Computed ionisation energy and minimum direct gap for films with (110) faces

This memo covers 11 films with (110) faces. Their ionisation energy and minimum direct gap come from LDA calculations run in PySCF and are given in the table that follows. Structural relaxation was done separately, with PBE, ahead of the calculations reported here.

| crystal | crystal structure | film | ionisation energy (eV) | minimum direct gap (eV) |
|---|---|---|---|---|
| GaAs(110) | – | 10 Å, As at the surface | 5.0 | 0.815 |
| CdTe(110) | zinc blende | 7.0 Å | 5.5 | 1.481 |
| BAs(110) | zinc blende | 20.4 Å | 5.2 | 1.527 |
| InAs(110) | zinc blende | 10.9 Å | 5.0 | 0.482 |
| AlSb(110) | zinc blende | 4.4 Å | 5.4 | 1.581 |
| SnSeS(110) | Imma | 10.8 Å | 6.0 | 0.420 |
| BSb(110) | – | 8 Å, Sb at the surface | 5.1 | 1.030 |
| Ga5Sb2As3(110) | – | 10 Å, Sb at the surface | 4.6 | 0.505 |
| AlP(110) | zinc blende | 9.7 Å | 6.1 | 1.244 |
| BP(110) | zinc blende | 11.3 Å | 5.7 | 1.034 |
| CaSe(110) | rock salt | 4.2 Å | 5.1 | 2.439 |

The largest minimum direct gap in the table belongs to CaSe(110), and the smallest minimum direct gap belongs to SnSeS(110). No clear trend links ionisation energy to minimum direct gap in this set of crystals.